# Calculated minimum direct gap, density and mean nearest-neighbour distance for crystals that contain thorium

The table below lists the minimum direct gap, density and mean nearest-neighbour distance of 9 crystals that contain thorium, all calculated with LDA in VASP.

| crystal | minimum direct gap (eV) | density (g/cm³) | mean nearest-neighbour distance (Å) |
|---|---|---|---|
| ThGeO4 (I4_1/a) | 4.054 | 8.17 | 1.8842 |
| ThO2 (I4_1/amd) | 2.846 | 7.62 | 2.2802 |
| ThO2 (rutile) | 4.112 | 8.75 | 2.2986 |
| ThO2 (Pnma) | 3.288 | 11.10 | 2.3271 |
| ThO2 (fluorite) | 4.470 | 10.36 | 2.3956 |
| Th2SeN2 (I4/mmm) | 1.687 | 9.73 | 2.5221 |
| ThSO (P4/nmm) | 0.845 | 9.08 | 2.5533 |
| Th2TeN2 (I4/mmm) | 1.456 | 9.82 | 2.5620 |
| ThSeO (P4/nmm) | 0.530 | 9.87 | 2.6115 |

ThSeO has the largest mean nearest-neighbour distance in the table at 2.6115 Å, while ThGeO4 has the smallest at 1.8842 Å. The minimum direct gap and the mean nearest-neighbour distance broadly run against each other here: where the first is larger, the second is usually smaller. One pair that goes against the trend is ThO2 (fluorite) and ThO2 (I4_1/amd). The minimum direct gap is 4.470 eV for ThO2 (fluorite) and 2.846 eV for ThO2 (I4_1/amd), while the mean nearest-neighbour distance is 2.3956 Å and 2.2802 Å, so the mean nearest-neighbour distance of ThO2 (fluorite) is larger despite its larger minimum direct gap. For ThGeO4 and ThO2 (rutile) the minimum direct gap is practically the same (4.054 eV and 4.112 eV), whereas the mean nearest-neighbour distance comes out at 1.8842 Å and 2.2986 Å respectively.

One thing to bear in mind is that LDA usually underestimates volumes slightly, which leaves the densities slightly too high.